### Crystals that contain nickel compared by volume per atom and density

Given: the volume per atom and density of 11 crystals that contain nickel, as calculated with SevenNet-0 in SevenNet.

\begin{tabular}{lrr}
\hline
crystal & volume per atom (Å³) & density (g/cm³) \\
\hline
ZrNiF6 (Fm-3m) & 16.849 & 3.3 \\
NaNiO2 (C2/m) & 10.236 & 4.6 \\
CeNi2Si2 (I4/mmm) & 15.477 & 6.7 \\
FeNiB2 (Amm2) & 7.977 & 7.1 \\
NiCuSn2 (P-3m1) & 18.355 & 8.1 \\
FeNi (P4/mmm) & 11.299 & 8.4 \\
Nb2Ni (I4/mcm) & 15.891 & 8.5 \\
Co4Ni5Cu3 (Pmm2) & 11.183 & 8.9 \\
NiCu2Ag (Cm) & 13.123 & 9.3 \\
InNiCuPd (Pmmm) & 14.562 & 9.8 \\
Ta2Ni (antifluorite) & 17.353 & 13.4 \\
\hline
\end{tabular}

- The largest volume per atom belongs to NiCuSn2, at 18.355 Å³, and the smallest volume per atom to FeNiB2, at 7.977 Å³.
- Sorting by density does not sort the crystals by volume per atom in any clear way.
- The density follows from two numbers, the mean atomic mass in u and the volume per atom in Å³: their ratio times 1.6605 is the density in g/cm³.